This table holds calculated band gap, electron affinity and ionisation energy for 11 films with (001) faces, obtained with PBEsol in the unnamed plane-wave code.

| crystal | crystal structure | film | band gap (eV) | electron affinity (eV) | ionisation energy (eV) |
|---|---|---|---|---|---|
| Ge(001) | Cmcm | 19.8 Å, H-capped | 0.184 | 3.956 | 4.1 |
| Ca2VN3(001) | C2/c | 5.7 Å | 1.570 | 2.757 | 4.3 |
| Si(001) | diamond | 5.4 Å, H-capped | 1.905 | 3.454 | 5.4 |
| KF(001) | rock salt | 21.2 Å | 5.381 | 0.683 | 6.1 |
| ZrS2(001) | P2_1/c | 6.2 Å | 1.207 | 5.212 | 6.4 |
| Hf2SO3(001) | – | 10 Å, S at the surface | 2.685 | 4.322 | 7.0 |
| NbGaO4(001) | P2/c | 4.9 Å | 2.612 | 4.436 | 7.0 |
| GdNbO4(001) | I4_1/a | 5.5 Å | 3.068 | 4.040 | 7.1 |
| HfO2(001) | Pbca | 15.2 Å | 3.668 | 3.616 | 7.3 |
| NaMgF3(001) | Pnma | 8.0 Å | 5.812 | 2.162 | 8.0 |
| SrGeF6(001) | Fm-3m | 12.6 Å | 5.843 | 2.961 | 8.8 |

For band gap, the extremes were SrGeF6(001) at 5.843 eV and Ge(001) at 0.184 eV. A higher ionisation energy tended to go with a larger band gap. One exception was Hf2SO3(001): its ionisation energy was higher than that of KF(001) (7.0 eV against 6.1 eV), yet its band gap was smaller (2.685 eV against 5.381 eV). Across the table, the 3 crystals that contain fluorine had a mean band gap of 5.679 eV, and the others one of 2.112 eV.